Computed electron affinity and mean nearest-neighbour distance for films with (100) faces

This brief covers 12 films with (100) faces. Their electron affinity and mean nearest-neighbour distance, as listed in the table, were calculated with LDA in VASP.

```
crystal	crystal structure	film	electron affinity (eV)	mean nearest-neighbour distance (Å)
CO2(100)	P4_12_12	6.0 Å	4.293	1.29
SiGeO4(100)	P-42_1m	8.5 Å	5.617	1.76
MgGeN2(100)	Pna2_1	10.9 Å	3.692	1.85
Mg3Zn2O5(100)	C2/m	4.3 Å	4.354	1.87
TiSnO4(100)	I-4m2	5.7 Å	4.542	1.90
Sc3Ga2N5(100)	C2/m	3.5 Å	4.925	2.00
LaLuO3(100)	Pnma	8.8 Å	2.494	2.16
Zr2TeSO2(100)	P2_1	17.4 Å	4.560	2.25
Zn5TeS4(100)	I-4m2	7.7 Å	3.804	2.29
IrSbS(100)	Pmn2_1	3.8 Å	4.701	2.36
Ag2Se(100)	Cmcm	4.5 Å	4.047	2.45
Ga2InSb3(100)	I-4m2	4.4 Å	4.240	2.62
```

Comparing electron affinity with mean nearest-neighbour distance across the table reveals no clear trend.